### Results for films with (11-20) faces: electron affinity, ionisation energy and band gap

With VASP, the electron affinity, ionisation energy and band gap were computed at the rev-vdW-DF2 level for 9 films with (11-20) faces, which are collected in the following table. Relaxed structures from PBE served as input for the calculations reported here.

| crystal | crystal structure | film | electron affinity (eV) | ionisation energy (eV) | band gap (eV) |
|---|---|---|---|---|---|
| Al5As4P(11-20) | R3m | 8.0 Å | 4.391 | 5.599 | 1.2 |
| ZnCd2Te3(11-20) | P3m1 | 9.2 Å | 4.131 | 5.461 | 1.3 |
| AlIn2AsP2(11-20) | P3m1 | 4.2 Å | 3.817 | 5.648 | 1.8 |
| Zn2SeS(11-20) | R3m | 5.9 Å | 4.014 | 6.028 | 2.0 |
| Ge2SnTe3(11-20) | – | 13 Å, Sn at the surface | 4.127 | 4.287 | 0.2 |
| Mg2GeSe3(11-20) | P-3m1 | 3.9 Å | 3.764 | 5.814 | 2.1 |
| Cd3SeS2(11-20) | P3m1 | 4.3 Å | 4.165 | 6.070 | 1.9 |
| TaGaC2(11-20) | R3m | 8.6 Å | 4.031 | 4.549 | 0.5 |
| CaCuP(11-20) | P6_3/mmc | 4.0 Å | 3.236 | 4.071 | 0.8 |

The electron affinity ranges from 3.236 eV for CaCuP(11-20) to 4.391 eV for Al5As4P(11-20). When the crystals are ordered by ionisation energy, the values of the electron affinity show no clear trend.